This table gives calculated density of states near the Fermi level and maximum atomic spin moment of 8 point defects in crystals that contain manganese. The calculations were done with PBEsol in SIESTA.

```
crystal     crystal structure                                           defect  DOS within 0.4 eV of the Fermi level (states/eV per atom)  max. spin moment of an atom (μB)
MnAuSb           half-Heusler                                           25% Co                                                        0.8                               4.4
Mn2CrTe3                 C2/m                       Bi-doped, cell of 24 atoms                                                        0.5                               4.2
MnInO3               P6_3/mmc                       Cd-doped, cell of 30 atoms                                                        0.1                               3.5
MnFeNi4Pd2             P4/mmm  25% Cu, +0.5% biaxial strain in the (001) plane                                                        0.8                               3.4
MnGa4                   Im-3m              Mn-on-Ga antisite, cell of 30 atoms                                                        0.4                               3.3
MnCuAs                 P4/nmm                       Co-doped, cell of 24 atoms                                                        0.4                               3.2
MnFe3Ni12              P4/mmm         far pair of Co dopants, cell of 16 atoms                                                        0.9                               3.0
MnZn                CsCl type                     Zn vacancy, cell of 31 atoms                                                        0.6                               2.9
```

MnAuSb with 25% Co and the Zn vacancy in MnZn mark the two ends of the range in maximum atomic spin moment, with 4.4 μB and 2.9 μB. No consistent trend connects the maximum atomic spin moments to the densities of states near the Fermi level in this set.